Results for crystals of space group Cmmm: density, bulk modulus and transverse speed of sound

The table below collects the density, bulk modulus and transverse speed of sound of 7 crystals of space group Cmmm, all of which were calculated with PBEsol in the unnamed plane-wave code.

| crystal | density (g/cm³) | bulk modulus (GPa) | transverse speed of sound (km/s) |
|---|---|---|---|
| VSnO4 | 5.917 | 221.0 | 4.231 |
| TaSbO4 | 7.547 | 160.4 | 2.856 |
| TiNb | 6.901 | 147.5 | 2.322 |
| In3CoNi2 | 8.620 | 122.8 | 2.641 |
| In3Ni2Au | 9.912 | 112.4 | 2.133 |
| SnPb3S4 | 7.160 | 60.1 | 2.129 |
| GaIn3Se4 | 6.430 | 53.0 | 1.678 |

Of all the crystals listed, VSnO4 shows the highest bulk modulus (221.0 GPa), while the lowest bulk modulus belongs to GaIn3Se4 (53.0 GPa). As a rough tendency, rather than a strict rule, the bulk modulus is higher for those crystals whose transverse speed of sound is higher. The comparison between In3CoNi2 and TiNb does not fit this picture. The transverse speed of sound of In3CoNi2 is 2.641 km/s, higher than the 2.322 km/s of TiNb, but the bulk modulus of In3CoNi2 is lower, at 122.8 GPa compared with 147.5 GPa.